**Maximum gap near the Fermi level and distance to the site's neighbours computed for aluminium-doped crystals that contain oxygen**

I calculated the maximum gap near the Fermi level and distance to the site's neighbours of 14 aluminium-doped crystals that contain oxygen with PBEsol, using VASP 6.6.1, and the values are collected in the table below.

```
crystal    crystal structure                      defect  max. gap near the Fermi level (eV)  mean distance to neighbours (Å)
BaZrO3      cubic perovskite  Al-doped, cell of 40 atoms                                 3.2                            2.011
Sc2O3                   R-3c  Al-doped, cell of 40 atoms                                 4.2                            1.982
GaInO3                   R32  Al-doped, cell of 40 atoms                                 1.7                            1.962
Mg3ZnO4                Pm-3m  Al-doped, cell of 64 atoms                                 2.1                            1.951
Zn4GeSnO8              F-43m  Al-doped, cell of 28 atoms                                 0.7                            1.947
GeO2                P4_2/mnm  Al-doped, cell of 24 atoms                                 2.0                            1.896
Zn2Sn3O8              P6_3mc  Al-doped, cell of 26 atoms                                 1.1                            1.863
Mg3Zn5O8                P3m1  Al-doped, cell of 48 atoms                                 0.9                            1.803
ZnO              zinc blende  Al-doped, cell of 32 atoms                                 0.6                            1.800
ZnCdSiO4          I2_12_12_1  Al-doped, cell of 28 atoms                                 2.0                            1.768
Na2GeO3               Cmc2_1  Al-doped, cell of 36 atoms                                 2.9                            1.765
TiSiO4                    P2  Al-doped, cell of 36 atoms                                 3.8                            1.748
HfSi2SnO8              I-4m2  Al-doped, cell of 36 atoms                                 2.8                            1.745
SiO2                    P2_1  Al-doped, cell of 36 atoms                                 5.4                            1.737
```

The spread in distance to the site's neighbours is set by Al-doped BaZrO3, at 2.011 Å, and Al-doped SiO2, at 1.737 Å. I looked for a trend between distance to the site's neighbours and maximum gap near the Fermi level, but the values look scattered. I averaged the distance to the site's neighbours separately: 1.750 Å for the 4 crystals that contain silicon, and 1.898 Å for the rest.